Results for crystals that contain silver: mean nearest-neighbour distance and density

With r2SCAN+rVV10 in the unnamed plane-wave code, the mean nearest-neighbour distance and density were calculated for 8 crystals that contain silver, and the table collects the results.

| crystal | structure | mean nearest-neighbour distance (Å) | density (g/cm³) |
|---|---|---|---|
| AgBiP2Se6 | R-3 | 2.3276 | 5.517 |
| Al4Ni3Ag | Im-3m | 2.5466 | 6.398 |
| In2NiCu7Ag2 | Pmm2 | 2.5978 | 9.565 |
| CuAgPdSn | R3m | 2.6527 | 10.258 |
| In4Ag3Sb | Pm | 2.8041 | 8.053 |
| TiTaAg2 | P2/m | 2.8152 | 10.867 |
| In4Ag3Bi | Pm | 2.8623 | 8.805 |
| AgAu3 | Cu3Au type | 2.8915 | 16.970 |

At the extremes of density stand AgAu3 with 16.970 g/cm³ and AgBiP2Se6 with 5.517 g/cm³. Crystals with a higher density tend to have a larger mean nearest-neighbour distance as well. An exception is In2NiCu7Ag2: its density is higher than that of In4Ag3Sb (9.565 g/cm³ against 8.053 g/cm³), yet its mean nearest-neighbour distance is smaller (2.5978 Å against 2.8041 Å).